The values in the following table, the Debye temperature and shear modulus of 14 crystals that contain arsenic, were obtained from MACE-MPA-0 calculations in MACE 0.3.16.

```
crystal             elastic Debye temperature (K)  shear modulus (GPa)
MgAs2O6 (C2/m)                              434.8                37.07
Al5As2P3 (R3m)                              445.3                40.01
TaNbAs4 (P2/m)                              379.9                79.49
Al4In2As3N3 (Cm)                            351.1                35.41
CrW2As2C (Amm2)                             285.4                48.76
In3AsPN (Pm)                                257.7                26.78
Ge3As4 (P31c)                               197.0                14.54
Al2Ga3AsP4 (Cm)                             411.9                42.58
Ni6As2P (P-6)                               248.9                23.11
Na2SnBiAsS6 (P3)                            181.2                 9.78
Sr2LaTaAs4 (C2/m)                           261.3                34.45
Li4Mg4AsP3 (P-43m)                          518.4                37.87
Al3SbAsP (Pmm2)                             358.8                34.42
MgCdGe2As4 (I-4)                            232.1                19.66
```

- On the whole, the Debye temperature is higher where the shear modulus is higher, although the rule is not strict.
- TaNbAs4 and Li4Mg4AsP3 provide a counterexample. The shear modulus of TaNbAs4 is higher (79.49 GPa against 37.87 GPa), but the Debye temperature of TaNbAs4 is lower (379.9 K against 518.4 K).
- At 518.4 K, the Debye temperature of Li4Mg4AsP3 is the highest in the table. At the other end stands Na2SnBiAsS6, whose Debye temperature of 181.2 K is the lowest.